# Comparing outward shift of the neighbours and maximum shift of a host atom across point defects in crystals that contain titanium

The table below gives the outward shift of the neighbours and maximum shift of a host atom for 12 point defects in crystals that contain titanium. All numbers come from LDA calculations run in Quantum ESPRESSO.

```
crystal     crystal structure                                                                defect  mean outward shift of neighbours (Å)  max. shift of a host atom (Å)
ZrTi2Pb3O9               P4mm                            Ti vacancy (site 1 of 2), cell of 29 atoms                                 0.121                           0.32
Sr2TiMnO6                I4/m                                          Ti vacancy, cell of 39 atoms                                 0.136                           0.15
TiVO3                     R3c                                    Ti-on-V antisite, cell of 40 atoms                                 0.003                           0.06
TiO2                     Pbcn                                           O vacancy, cell of 23 atoms                                 0.111                           0.25
TiN                    I4/mmm  N vacancy, −4.5% biaxial strain in the (001) plane, cell of 31 atoms                                 0.048                           0.10
TiBrCl                 P4/nmm                                   Ti-on-Br antisite, cell of 24 atoms                                 0.058                           0.49
BaTiO3       cubic perovskite                                          Ba vacancy, cell of 39 atoms                                 0.037                           0.06
ZrTiN2                 P4/mmm                                          Ti vacancy, cell of 31 atoms                                 0.122                           0.13
TiSiO4                   Cmmm                                          Si vacancy, cell of 23 atoms                                 0.217                           0.42
SrTiO3       cubic perovskite                                          Sr vacancy, cell of 34 atoms                                 0.082                           0.10
KLaTi2O6               P4/mmm                                           K vacancy, cell of 39 atoms                                 0.035                           0.04
TiAlRu2               Heusler                                   Al-on-Ru antisite, cell of 32 atoms                                 0.076                           0.08
```

Among these crystals, the maximum shift of a host atom is largest for the Ti-on-Br antisite in TiBrCl, with 0.49 Å. It is smallest for the K vacancy in KLaTi2O6, with 0.04 Å. When the outward shift of the neighbours is larger, the maximum shift of a host atom is usually larger too. One exception can be seen when the Ti vacancy in ZrTiN2 is compared with the Ti-on-Br antisite in TiBrCl. The Ti vacancy in ZrTiN2 has the larger outward shift of the neighbours, 0.122 Å against 0.058 Å. But its maximum shift of a host atom is smaller, 0.13 Å against 0.49 Å.